Outward shift of the neighbours, maximum atomic spin moment and gap between filled and empty levels of point defects in crystals that contain oxygen

We calculated the outward shift of the neighbours, maximum atomic spin moment and gap between filled and empty levels of 12 point defects in crystals that contain oxygen with r2SCAN+rVV10, using the unnamed code. The results are collected in the table.

| crystal | crystal structure | defect | mean outward shift of neighbours (Å) | max. spin moment of an atom (μB) | gap between filled and empty levels (eV) |
|---|---|---|---|---|---|
| CaCl2O4 | – | Ca vacancy, sheet, cell of 27 atoms | 0.402 | 0.1 | 0.0 |
| MnO | R-3m | Mn vacancy, cell of 27 atoms | 0.235 | 4.2 | 0.0 |
| NiWO4 | P2/c | Ni vacancy, cell of 23 atoms | 0.108 | 1.4 | 0.0 |
| CdSiSnO5 | C2/c | Si vacancy, cell of 47 atoms | -0.063 | 0.4 | 0.2 |
| La3YO6 | P3m1 | La vacancy (site 1 of 3), cell of 39 atoms | 0.401 | 0.7 | 0.4 |
| NbVO5 | Cm | O vacancy (next to 1 Nb and 2 V), cell of 27 atoms | -0.023 | 0.7 | 0.4 |
| ScInO3 | R32 | Sc vacancy, cell of 39 atoms | 0.198 | 0.6 | 0.4 |
| Sc2AlGaO6 | R3 | Al vacancy, cell of 39 atoms | 0.210 | 0.5 | 0.5 |
| Mn2O3 | Ia-3 | Mn vacancy (site 1 of 2), cell of 39 atoms | 0.316 | 3.5 | 0.5 |
| ZrHfO4 | I4_1/a | Hf vacancy, cell of 23 atoms | 0.038 | 0.7 | 0.7 |
| Cd2SiGeO6 | R3 | Cd-on-Ge antisite, cell of 40 atoms | 0.210 | 0.2 | 0.7 |
| LaOF | R-3m | La vacancy, cell of 23 atoms | 0.134 | 0.8 | 0.8 |

The Ca vacancy in CaCl2O4 came out with the largest outward shift of the neighbours, 0.402 Å, while the Si vacancy in CdSiSnO5 had the smallest outward shift of the neighbours, -0.063 Å. The gap between filled and empty levels did not follow the outward shift of the neighbours in any clear way here. Although their outward shifts of the neighbours were close, 0.402 Å for the Ca vacancy in CaCl2O4 and 0.401 Å for the La vacancy in La3YO6, the gap between filled and empty levels differed clearly: 0.0 eV against 0.4 eV.